**Table of mean nearest-neighbour distance and ionisation energy for sheets that contain molybdenum**

The mean nearest-neighbour distance and ionisation energy given here for 6 sheets that contain molybdenum came from optB86b-vdW calculations run in VASP.

```
crystal  mean nearest-neighbour distance (Å)  ionisation energy (eV)
MoS2                                  2.4060                    6.09
WMoS4                                 2.4087                    5.98
MoSeS                                 2.4478                    5.74
MoSe2                                 2.5353                    5.49
WMoSe4                                2.5373                    5.38
WMoTe4                                2.7288                    4.95
```

The highest ionisation energy in the table belonged to MoS2 (6.09 eV), the lowest to WMoTe4 (4.95 eV). The order by mean nearest-neighbour distance was the exact reverse of the order by ionisation energy for every crystal in the table. The 3 crystals that contain sulfur had a mean ionisation energy of 5.94 eV, the others one of 5.27 eV.